# Overview of electron affinity, band gap and ionisation energy for films that contain sulfur

Below are 11 films that contain sulfur with their electron affinity, band gap and ionisation energy. All values were calculated with r2SCAN in the unnamed code. These calculations start from structures relaxed earlier with PBE.

```
crystal             crystal structure                    film  electron affinity (eV)  band gap (eV)  ionisation energy (eV)
CuAsS(100)                       Pnma                  11.4 Å                   4.154           0.35                   4.502
MgZn3Se2S2(11-20)                P3m1                   8.0 Å                   3.423           2.84                   6.265
ZnS(10-10)                     P6_3mc                  13.3 Å                   3.773           2.30                   6.071
K6Au6Ge3Se8S4(010)                  –  10 Å, S at the surface                   3.506           1.83                   5.336
Zn4Te2SeS(010)                     Cm                  10.4 Å                   3.517           2.23                   5.746
Li3PSe2S2(100)                P-42_1m                  15.4 Å                   4.045           2.15                   6.198
RbLuSO(11-20)                     R3m                   3.7 Å                   1.686           3.34                   5.028
Cd3TeS2(11-20)                  P-3m1                   8.0 Å                   4.592           0.67                   5.266
Ag4GeCS6(010)                      Cm                  17.7 Å                   4.738           0.99                   5.727
Cd6TeSe2S3(10-10)                P31m                  19.5 Å                   4.460           1.41                   5.869
CdS(10-10)                   wurtzite                  14.5 Å                   4.470           1.74                   6.213
```

There is a general tendency for the electron affinity to be smaller where the band gap is larger. There are exceptions, such as ZnS(10-10) compared with K6Au6Ge3Se8S4(010). The band gap is larger for ZnS(10-10), at 2.30 eV rather than 1.83 eV, and yet the electron affinity is larger, at 3.773 eV rather than 3.506 eV. The same happens with Ag4GeCS6(010) and CuAsS(100). Ag4GeCS6(010) has the larger band gap, at 0.99 eV compared with 0.35 eV, and yet its electron affinity is larger, at 4.738 eV compared with 4.154 eV for CuAsS(100). Averaged over the 3 crystals that contain zinc, the band gap is 2.46 eV. For the others it is 1.56 eV.